The band gaps of crystals of space group P-43m

What follows is a table of 16 crystals of space group P-43m together with their band gaps. The values are not measured but calculated, using PBE as implemented in SIESTA 5.4.2. All structures had first been relaxed with PBEsol, and the present calculations were carried out on these relaxed structures. The mean atomic mass in the table is not a result of the calculations but follows directly from the chemical formula.

```
crystal      band gap (eV)  mean atomic mass (u)
NaAgO                0.000                  49.0
In4Sb3N              0.000                 104.8
In4SbN3              0.000                  77.9
Si7C                 0.000                  26.1
Sc4Pd3PtSb4          0.162                  98.4
Sc4PdPt3Sb4          0.482                 113.2
Zr3HfSe8             0.522                  90.3
AlIn3N4              0.665                  53.4
Zr3HfS8              0.867                  59.1
Al4Sb3P              0.932                  63.0
Al3BP4               1.064                  27.0
ZrHf3Pt4Ge4          1.186                 141.5
Al3GaP4              1.579                  34.3
RbK3Na4Se4           2.097                  50.9
RbK3Na4Te4           2.123                  67.1
Al3InN4              2.654                  31.5
```

If one sets the band gap against the mean atomic mass, no consistent pattern emerges for these crystals. Among the 5 crystals that contain antimony, the band gap is 0.315 eV on average, while the remaining crystals give a mean of 1.160 eV. The calculations leave open whether all of the crystals considered can be made, and a number of them exist only on paper.